Ionisation energy and minimum direct gap of films with (10-10) faces, a worked exercise

The table below lists the ionisation energy and minimum direct gap of 13 films with (10-10) faces, all calculated with LDA in Quantum ESPRESSO. All geometries were taken from earlier relaxations with PBE.

| crystal | crystal structure | film | ionisation energy (eV) | minimum direct gap (eV) |
|---|---|---|---|---|
| LiCl(10-10) | wurtzite | 10.2 Å | 7.69 | 5.50 |
| MgZn3CdHgO6(10-10) | – | 10 Å, Hg at the surface | 6.43 | 1.18 |
| ZnO(10-10) | – | 11 Å, Zn at the surface | 6.26 | 0.88 |
| MgZn3Cd2O6(10-10) | – | 10 Å, Cd at the surface | 6.20 | 1.06 |
| MgCd2O3(10-10) | P-3m1 | 5.6 Å | 5.97 | 0.70 |
| Zn3Te2Se(10-10) | – | 11 Å, Se at the surface | 5.70 | 1.22 |
| AlAs(10-10) | wurtzite | 14.0 Å | 5.51 | 1.48 |
| CdTe(10-10) | wurtzite | 16.2 Å | 5.50 | 0.88 |
| Zn3CdO4(10-10) | – | 11 Å, Cd at the surface | 5.46 | 0.33 |
| ZnTe(10-10) | – | 11 Å, Te at the surface | 5.44 | 1.41 |
| CdPbTe2(10-10) | R-3m | 7.8 Å | 5.14 | 0.72 |
| SiC(10-10) | wurtzite | 21.4 Å, H-capped | 5.07 | 2.74 |
| Sc2GaN3(10-10) | P-3m1 | 8.2 Å | 4.59 | 0.91 |

Setting the ionisation energy against the minimum direct gap, we find no consistent pattern in these crystals. The ionisation energy is highest for LiCl(10-10) (7.69 eV) and lowest for Sc2GaN3(10-10) (4.59 eV).